# Computed band gap and mean nearest-neighbour distance of crystals that contain aluminium

The table below lists the band gap and mean nearest-neighbour distance of 11 crystals that contain aluminium. I calculated all values with LDA in CP2K.

```
crystal	band gap (eV)	mean nearest-neighbour distance (Å)
Al5GaP6 (Pmm2)	1.435	2.348
Sc2AlP3 (P-6m2)	0.000	2.578
AlBP2 (P-6m2)	0.000	2.097
InAlSb2 (R3m)	0.526	2.678
Al5Sb4As (R3m)	0.538	2.577
AlCuO2 (R-3m)	1.992	1.858
AlB4PN4 (Cm)	0.430	1.494
Al3InSb2As2 (Pm)	0.688	2.512
Al3NO3 (R-3m)	4.373	1.836
Al5InSb6 (Pm)	1.046	2.647
YScAl2N4 (R-3m)	0.365	2.136
```

There is no clear tendency linking the band gaps and the mean nearest-neighbour distances of these crystals.